Below you find the Poisson's ratio and elastic constant C13 for 9 crystals that contain sulfur. The numbers are calculated values. We used MACE-MPA-0+D3(BJ) in MACE.

```
crystal            Poisson's ratio  C13 (GPa)
AlGaSeS (P3m1)               0.228         12
MoSeS (P-3m1)                0.273         21
Mo4SeS7 (P3m1)               0.275         19
In2SeS (P-3m1)               0.286         13
PtSnS4 (P-3m1)               0.298         22
GeSeS (P3m1)                 0.311         14
Zn5CdSe2S4 (P3m1)            0.337         43
MgZn3CdS5 (R3m)              0.355         45
Mg3Zn2CdS6 (P3m1)            0.364         44
```

MgZn3CdS5 has the highest elastic constant C13 in the table, at 45 GPa. AlGaSeS has the lowest elastic constant C13, at 12 GPa. Crystals with a higher elastic constant C13 tend to have a higher Poisson's ratio as well. Compare MoSeS with In2SeS. The elastic constant C13 is 21 GPa for MoSeS and 13 GPa for In2SeS. By the tendency, you would expect the opposite of what we find: the Poisson's ratio of MoSeS is lower, 0.273 against 0.286. Among the crystals that contain cadmium, 3 in all, the mean elastic constant C13 is 44 GPa. Among the others it is 17 GPa.